Listed below are 11 crystals that contain oxygen with their maximum zone-centre phonon frequency without LO shift, elastic constant C13, Young's modulus and elastic constant C44, as computed with MACE-MPA-0 in MACE.

| crystal | structure | max. phonon at Γ, no LO shift (cm⁻¹) | C13 (GPa) | Young's modulus (GPa) | C44 (GPa) |
|---|---|---|---|---|---|
| CaTiAl2O6 | P4/mmm | 871.1 | 99 | 286 | 104.50 |
| TaNbAl2Pb4O12 | I4/mmm | 875.3 | 114 | 237 | 101.66 |
| Li2VOsO6 | R3 | 585.0 | 89 | 173 | 76.16 |
| YbLaTi2O6 | P4/mmm | 618.1 | 112 | 211 | 60.23 |
| YGaO3 | R3c | 641.5 | 68 | 158 | 58.06 |
| LiGaO2 | R-3m | 555.0 | 36 | 197 | 56.85 |
| TiCd2GeO6 | R3 | 651.7 | 83 | 125 | 28.65 |
| CaSc2Si2O8 | P-3c1 | 1058.4 | 61 | 74 | 22.33 |
| CeCu2BiSe2O2 | P4mm | 356.4 | 44 | 68 | 15.39 |
| SrNb3O6 | R3m | 450.3 | 84 | 86 | 8.12 |
| Sr2HgB2O6 | R-3m | 1150.1 | 51 | 57 | 8.01 |

The elastic constant C13 is highest for TaNbAl2Pb4O12, at 114 GPa, and lowest for LiGaO2, at 36 GPa. Crystals with a higher elastic constant C13 generally have a higher elastic constant C44 as well. Contrary to this tendency, the elastic constant C44 of SrNb3O6 (8.12 GPa) is lower than that of LiGaO2 (56.85 GPa), even though the elastic constant C13 of SrNb3O6 (84 GPa) is higher than that of LiGaO2 (36 GPa). The 3 crystals in the table that contain titanium differ in mean elastic constant C13 from the others: 98 GPa compared with 68 GPa. The calculations do not indicate which of these crystals can actually be made, and certain of them have been described only in theory.